Computed maximum zone-centre phonon frequency without LO shift and density of states near the Fermi level for crystals of two elements

This table lists 15 crystals of two elements. For each one it gives the maximum zone-centre phonon frequency without LO shift and density of states near the Fermi level. All values were calculated with PBEsol in VASP.

```
crystal     structure  max. phonon at Γ, no LO shift (cm⁻¹)  DOS within 0.2 eV of the Fermi level (states/eV per atom)
V2Ni     antifluorite                                 235.2                                                      1.795
Mg2Hf     cubic Laves                                 446.6                                                      1.610
InRu        CsCl type                                 203.4                                                      1.113
CrC         rock salt                                 491.9                                                      1.092
LaSc           P4/mmm                                 164.1                                                      1.088
CrSi2        fluorite                                 327.0                                                      0.871
Cu2Ir       CdI2 type                                 255.1                                                      0.696
Al3W2          I4/mmm                                 356.2                                                      0.486
Mg3Sn        P6_3/mmc                                 251.3                                                      0.453
MgAg2     cubic Laves                                 265.4                                                      0.398
SnSb3            R-3m                                 130.8                                                      0.357
InCd3      Cu3Au type                                 122.9                                                      0.333
InHg3          I4/mmm                                  87.9                                                      0.315
ZrSi             Cmcm                                 405.8                                                      0.276
PtAs2            Pnnm                                 284.0                                                      0.119
```

In this set of crystals, the maximum zone-centre phonon frequency without LO shift and the density of states near the Fermi level don't show a clear connection. The density of states near the Fermi level runs from 0.119 states/eV per atom for PtAs2 up to 1.795 states/eV per atom for V2Ni.